**Computed band gap, density and volume per atom of crystals that contain gallium**

Unnamed-code calculations with r2SCAN+D3(BJ) give the band gap, density and volume per atom of the 8 crystals that contain gallium listed here.

| crystal | band gap (eV) | density (g/cm³) | volume per atom (Å³) |
|---|---|---|---|
| Li3AlGa2O6 (Cm) | 1.8 | 3.8 | 10.322 |
| InGaZnO4 (R3m) | 1.8 | 6.4 | 11.553 |
| Ga8Se5S3 (P3m1) | 1.5 | 4.6 | 23.415 |
| GaSe (P6_3mc) | 1.5 | 5.0 | 24.559 |
| Ga3In5 (Fmmm) | 0.0 | 7.1 | 22.771 |
| Ga3BSb2N2 (Pm) | 0.0 | 6.1 | 16.814 |
| GaIn (Cmmm) | 0.0 | 7.1 | 21.679 |
| Ga7In (I4/mmm) | 0.0 | 6.7 | 18.610 |

A higher density tends to go with a smaller band gap. InGaZnO4 and Ga8Se5S3 run against this trend. The density of InGaZnO4 is higher (6.4 g/cm³ against 4.6 g/cm³), but its band gap is larger (1.8 eV against 1.5 eV).